Shear modulus, lattice parameter a and elastic constant C33 across crystals of space group P-3m1 that contain tellurium

Calculated shear modulus, lattice parameter a and elastic constant C33 for 8 crystals of space group P-3m1 that contain tellurium. Method: PBE+D3(BJ). Code: VASP.

| crystal | shear modulus (GPa) | a (Å) | C33 (GPa) |
|---|---|---|---|
| ReTeSe | 21.95 | 3.3296 | 66 |
| HfTiTe4 | 26.41 | 3.7888 | 61 |
| HfSnTe4 | 14.36 | 3.9947 | 39 |
| ZrSnTe4 | 14.11 | 3.9991 | 46 |
| GaInTeSe | 15.72 | 4.0411 | 41 |
| SbTe | 28.86 | 4.2953 | 60 |
| SnBi2Sb2Te7 | 26.35 | 4.3523 | 56 |
| BiTe | 24.85 | 4.4248 | 55 |

Shear modulus runs from 14.11 GPa for ZrSnTe4 up to 28.86 GPa for SbTe. Trend: higher shear modulus, higher elastic constant C33. It holds for most rows, not all.

Not all pairs follow. For SbTe, shear modulus is 28.86 GPa and elastic constant C33 is 60 GPa. For ReTeSe, shear modulus is 21.95 GPa and elastic constant C33 is 66 GPa. So the higher shear modulus comes with the lower elastic constant C33 here. 3 crystals contain tin. Their mean shear modulus is 18.27 GPa. The others average 23.56 GPa.